# Fermi velocity and density of states near the Fermi level for a set of crystals of three elements

The Fermi velocity and density of states near the Fermi level given here for 9 crystals of three elements are calculated values (PBE, PySCF). Structural relaxation was carried out beforehand with PBEsol. The mean atomic mass is not a calculated result but follows directly from the chemical formula.

| crystal | mean Fermi velocity (×10⁵ m/s) | DOS within 0.2 eV of the Fermi level (states/eV per atom) | mean atomic mass (u) |
|---|---|---|---|
| La2SiGe (Amm2) | 3.2 | 0.8 | 95 |
| TaNbN (P3m1) | 6.4 | 0.4 | 96 |
| HgRu2Si (P4/mmm) | 3.2 | 1.1 | 108 |
| In2BiP (R3m) | 3.7 | 0.2 | 117 |
| Al2CoAg (Heusler) | 5.3 | 0.6 | 55 |
| TmInAu2 (Heusler) | 1.2 | 3.4 | 169 |
| TaNbGe (P3m1) | 4.4 | 0.5 | 115 |
| Al2CoAu (Heusler) | 5.1 | 0.6 | 77 |
| NiPdSi (half-Heusler) | 6.8 | 0.6 | 64 |

NiPdSi has the highest Fermi velocity of all entries, 6.8 ×10⁵ m/s, while TmInAu2 has the lowest Fermi velocity, 1.2 ×10⁵ m/s. Crystals with a higher mean atomic mass tend to have a lower Fermi velocity, although not without exception. Although the mean atomic mass of TaNbGe (115 u) is higher than that of La2SiGe (95 u), the Fermi velocity of TaNbGe (4.4 ×10⁵ m/s) is higher than that of La2SiGe (3.2 ×10⁵ m/s). With mean atomic mass values of 95 u and 96 u, La2SiGe and TaNbN are nearly identical in this respect, yet their Fermi velocity values, 3.2 ×10⁵ m/s and 6.4 ×10⁵ m/s, differ clearly.